For 6 crystals of space group I4mm, the table gives the volume per atom and net spin moment per atom as calculated with rev-vdW-DF2 using VASP.

```
crystal    volume per atom (Å³)  net moment per atom (μB)
CuPb3O4                  19.191                     0.000
CuSn3O4                  17.430                     0.049
ZnCuSn6O8                17.264                     0.018
TiMnPbO4                 12.666                     0.429
MgCu3O4                  12.109                     0.099
MnAsO3                   11.850                     0.186
```

The largest volume per atom is found for CuPb3O4 and the smallest for MnAsO3, with 19.191 Å³ and 11.850 Å³. As a rule, the volume per atom is smaller where the net spin moment per atom is larger, with some exceptions. One exception is CuSn3O4. It has a larger net spin moment per atom than ZnCuSn6O8, 0.049 μB against 0.018 μB, but a larger volume per atom, 17.430 Å³ against 17.264 Å³.